**Table of bulk modulus and minimum optical phonon frequency for crystals of four elements**

The table holds calculated bulk modulus and minimum optical phonon frequency. It covers 10 crystals of four elements. The method is PBEsol, and the program is VASP 6.6.1.

```json
[
  {"crystal": "CaZr2PbO6", "structure": "Amm2", "bulk modulus (GPa)": 121.8, "min. optical phonon at Γ (cm⁻¹)": 41.92},
  {"crystal": "GaIn3SbP3", "structure": "Pmm2", "bulk modulus (GPa)": 60.9, "min. optical phonon at Γ (cm⁻¹)": 42.33},
  {"crystal": "CaMg2BiN", "structure": "P4/mmm", "bulk modulus (GPa)": 69.6, "min. optical phonon at Γ (cm⁻¹)": 81.87},
  {"crystal": "Pb4TeSe2S", "structure": "P4/mmm", "bulk modulus (GPa)": 51.8, "min. optical phonon at Γ (cm⁻¹)": -47.04},
  {"crystal": "Al2InSbP2", "structure": "Imm2", "bulk modulus (GPa)": 67.7, "min. optical phonon at Γ (cm⁻¹)": 56.73},
  {"crystal": "AlGaIn4N6", "structure": "Cm", "bulk modulus (GPa)": 154.0, "min. optical phonon at Γ (cm⁻¹)": 97.94},
  {"crystal": "Mg2Zn3SeS4", "structure": "R3m", "bulk modulus (GPa)": 66.5, "min. optical phonon at Γ (cm⁻¹)": 34.05},
  {"crystal": "NbAl2SbO8", "structure": "Cm", "bulk modulus (GPa)": 180.7, "min. optical phonon at Γ (cm⁻¹)": 114.84},
  {"crystal": "NaNdMgHg", "structure": "F-43m", "bulk modulus (GPa)": 30.8, "min. optical phonon at Γ (cm⁻¹)": 68.67},
  {"crystal": "Li3NbTe3Se", "structure": "R3m", "bulk modulus (GPa)": 8.4, "min. optical phonon at Γ (cm⁻¹)": 27.32}
]
```

- The minimum optical phonon frequency ranges from -47.04 cm⁻¹ for Pb4TeSe2S to 114.84 cm⁻¹ for NbAl2SbO8.
- The minimum optical phonon frequencies mostly follow the bulk moduli. A crystal with a higher bulk modulus usually has a higher minimum optical phonon frequency.
- CaZr2PbO6 and NaNdMgHg run against this tendency. The bulk modulus of CaZr2PbO6 is higher, at 121.8 GPa against 30.8 GPa. Yet its minimum optical phonon frequency is lower, at 41.92 cm⁻¹ against 68.67 cm⁻¹.
- The mean minimum optical phonon frequency is 4.78 cm⁻¹ for the 3 crystals that contain selenium. For the remaining crystals it is 72.04 cm⁻¹.

Phonon frequencies below zero in this table are imaginary frequencies written as negative numbers. Such a frequency shows that the structure is not stable as given.